Change in volume per atom and distance to the site's neighbours of point defects in crystals that contain indium

Listed below are the change in volume per atom and distance to the site's neighbours of 14 point defects in crystals that contain indium. All values were obtained from MACE-MPA-0 calculations in MACE 0.3.16.

\begin{tabular}{lrrrr}
\hline
crystal & crystal structure & defect & change in volume (\%) & mean distance to neighbours (Å) \\
\hline
In & bcc & La-doped, cell of 32 atoms & -0.271 & 3.427 \\
LaIn5Ir & P4/mmm & Hg-doped, cell of 28 atoms & -0.225 & 3.340 \\
LiIn3 & Cu3Au type & Ge-doped, cell of 32 atoms & -1.044 & 3.168 \\
InCuSe2 & I-42d & Br-doped, cell of 32 atoms & 1.292 & 2.833 \\
In6SbAs2P3 & P31m & S-doped, cell of 36 atoms & 0.145 & 2.702 \\
Al3InAs4 & P-43m & Sn-doped, cell of 32 atoms & 1.735 & 2.682 \\
AlInAsP & Pmn2\_1 & 12.5\% Sn & -0.244 & 2.599 \\
AlGaInP3 & P3m1 & Cd-doped, cell of 24 atoms & -0.237 & 2.544 \\
Sc3InN & Pm-3m & P-doped, cell of 40 atoms & 3.790 & 2.412 \\
InP & zinc blende & Re-doped, cell of 32 atoms & -1.954 & 2.356 \\
AlInCu2O4 & R-3m & Zn-doped, cell of 32 atoms & 2.724 & 2.184 \\
Al3InC3 & P-6m2 & Sn-doped, cell of 28 atoms & 0.252 & 2.059 \\
InAlN2 & P3m1 & 16.7\% Zn & -2.730 & 2.034 \\
InN & wurtzite & Re-doped, cell of 48 atoms & 0.840 & 1.911 \\
\hline
\end{tabular}

Among the listed crystals, the distance to the site's neighbours is largest for La-doped In (3.427 Å) and smallest for Re-doped InN (1.911 Å). Sorting the crystals by distance to the site's neighbours does not produce any clear ordering in change in volume per atom.